Crystals of space group R-3: Young's modulus and longitudinal speed of sound

Calculated with PET-OMAD-S in UPET 0.3.1, the Young's modulus and longitudinal speed of sound of 8 crystals of space group R-3 are set out below.

```
crystal   Young's modulus (GPa)  longitudinal speed of sound (km/s)
MgTiS3                       82                               6.291
MgGeSe3                      59                               4.247
MgSiSe3                      81                               4.875
MgTiSe3                      68                               4.503
MgGeS3                       85                               5.886
MgTiO3                      223                               8.527
MgCdC2O6                    125                               6.413
NbAl10W                     213                               6.962
```

On the whole, a higher longitudinal speed of sound goes with a higher Young's modulus. The tendency does not hold for MgTiS3 and MgGeS3. Here the crystal with the higher longitudinal speed of sound, MgTiS3 (6.291 km/s against 5.886 km/s), has the lower Young's modulus (82 GPa against 85 GPa). In the series MgTiO3 223 GPa, MgTiS3 82 GPa, MgTiSe3 68 GPa, the Young's modulus falls at each step down the group. The highest Young's modulus in the table belongs to MgTiO3, at 223 GPa, and the lowest to MgGeSe3, at 59 GPa.